The following table collects calculated values of the outward shift of the neighbours and maximum shift of a host atom for 9 bromine vacancies. Each value was obtained with PBEsol, as implemented in GPAW.

| crystal | crystal structure | defect | mean outward shift of neighbours (Å) | max. shift of a host atom (Å) |
|---|---|---|---|---|
| Bi2BrClO2 | – | Br vacancy, sheet, cell of 23 atoms | -0.002 | 0.05 |
| RbMgHBr2 | Pmmm | Br vacancy, cell of 29 atoms | -0.069 | 0.08 |
| BaIBr | – | Br vacancy, sheet, cell of 35 atoms | -0.017 | 0.09 |
| Cs3I2Br | Cmmm | Br vacancy, cell of 23 atoms | 0.063 | 0.10 |
| CaBr2 | P4_2/mnm | Br vacancy, cell of 23 atoms | -0.110 | 0.13 |
| LiBr | wurtzite | Br vacancy, cell of 35 atoms | -0.160 | 0.19 |
| Li2IBr | P3m1 | Br vacancy, cell of 35 atoms | -0.088 | 0.26 |
| KSn2AsBr2 | P-6m2 | Br vacancy, cell of 23 atoms | -0.147 | 0.44 |
| Cu4IBr3 | P-43m | Br vacancy, cell of 31 atoms | -0.944 | 0.95 |

The outward shift of the neighbours ranges from -0.944 Å for the Br vacancy in Cu4IBr3 to 0.063 Å for the Br vacancy in Cs3I2Br. Where the outward shift of the neighbours is larger, the maximum shift of a host atom is mostly smaller. The Br vacancy in Cs3I2Br and the Br vacancy in RbMgHBr2 run against this tendency. The Br vacancy in Cs3I2Br has the larger outward shift of the neighbours (0.063 Å against -0.069 Å), yet its maximum shift of a host atom is larger (0.10 Å against 0.08 Å).